Table of densities of states near the Fermi level for crystals that contain titanium

The table lists densities of states near the Fermi level for 7 crystals that contain titanium, calculated with PW91 in Quantum ESPRESSO. The calculations use structures relaxed previously with PBEsol. Unlike the other columns, the mean atomic mass is fixed by the formula alone.

| crystal | DOS within 0.2 eV of the Fermi level (states/eV per atom) | mean atomic mass (u) |
|---|---|---|
| ZrHf2TiN4 (Cmmm) | 0.354 | 69.01 |
| Hf3TiN4 (Pm-3m) | 0.367 | 79.92 |
| TiWN (I4_1md) | 0.567 | 81.90 |
| Ti2Nb2CN3 (Cmmm) | 0.397 | 41.95 |
| TiVSi4 (Amm2) | 0.505 | 35.19 |
| Ti2Al3RhRu4 (P4mm) | 0.470 | 68.39 |
| LaTi2BiO6 (P4/mmm) | 0.612 | 53.96 |

No crystal in the table exceeds LaTi2BiO6 in density of states near the Fermi level (0.612 states/eV per atom), and none falls below ZrHf2TiN4 (0.354 states/eV per atom). No pattern connecting mean atomic mass and density of states near the Fermi level emerges from this table.